Values of minimum direct gaps calculated for crystals that contain oxygen

Calculations with r2SCAN+D3(BJ), carried out in VASP, provided the minimum direct gaps of the 11 crystals that contain oxygen given in the table. Structural relaxation was carried out with PBEsol before the calculations reported here. The mean atomic mass is given for reference and is derived from the chemical formula alone.

\begin{tabular}{lrr}
\hline
crystal & mean atomic mass (u) & minimum direct gap (eV) \\
\hline
MgZnO2 (Cm) & 30.4 & 2.47 \\
SiO2 (P4\_32\_12) & 20.0 & 6.21 \\
AlInCu2O4 (C2/m) & 41.6 & 1.54 \\
NaInO2 (R-3m) & 42.5 & 1.36 \\
MgZn2O3 (I-4m2) & 33.8 & 1.95 \\
MgO (wurtzite) & 20.2 & 4.15 \\
Si2CO6 (C222) & 18.2 & 6.73 \\
Al2Ga2GeO8 (C2/m) & 30.3 & 3.74 \\
SnSiO4 (Cmmm) & 35.1 & 2.90 \\
BaSn2PbO6 (P4/mmm) & 67.8 & 2.74 \\
SiO2 (C222\_1) & 20.0 & 6.20 \\
\hline
\end{tabular}

The minimum direct gaps and mean atomic masses in the table are broadly anticorrelated: crystals with a larger minimum direct gap mostly show a lower mean atomic mass. This trend is not followed by SnSiO4 and MgZnO2. For SnSiO4, the minimum direct gap is 2.90 eV and the mean atomic mass is 35.1 u, while for MgZnO2 they are 2.47 eV and 30.4 u. Thus the minimum direct gap of SnSiO4 is larger, but its mean atomic mass is higher. The mean minimum direct gap amounts to 5.51 eV for the 4 crystals that contain silicon and to 2.56 eV for all other crystals in the table.